### Table of band gap and effective hole mass for crystals that contain germanium

Below are 6 crystals that contain germanium with their band gap and effective hole mass. The values come from calculations with PBE, run in GPAW.

| crystal | band gap (eV) | hole mass (mₑ) |
|---|---|---|
| Si2GeSn3N8 (C2) | 0.89 | 1.58 |
| Cs2GePbBr6 (I4/m) | 1.31 | 0.15 |
| Al4GeO8 (C2/m) | 3.71 | 4.19 |
| Sc2GeTe4 (Cccm) | 0.31 | 0.32 |
| ZnGeO3 (R3c) | 1.32 | 2.56 |
| Ti2Pt2SiGe (P-4m2) | 0.87 | 0.70 |

- Crystals with a larger band gap mostly have a larger effective hole mass too.
- Cs2GePbBr6 and Ti2Pt2SiGe go against this. The band gap of Cs2GePbBr6 is larger, 1.31 eV against 0.87 eV. Yet its effective hole mass is smaller, 0.15 mₑ against 0.70 mₑ.
- The band gap of Cs2GePbBr6 (1.31 eV) is close to that of ZnGeO3 (1.32 eV). The effective hole mass, though, is 0.15 mₑ for Cs2GePbBr6 and 2.56 mₑ for ZnGeO3.
- At 3.71 eV, the band gap of Al4GeO8 is the largest here. The band gap of Sc2GeTe4, 0.31 eV, is the smallest.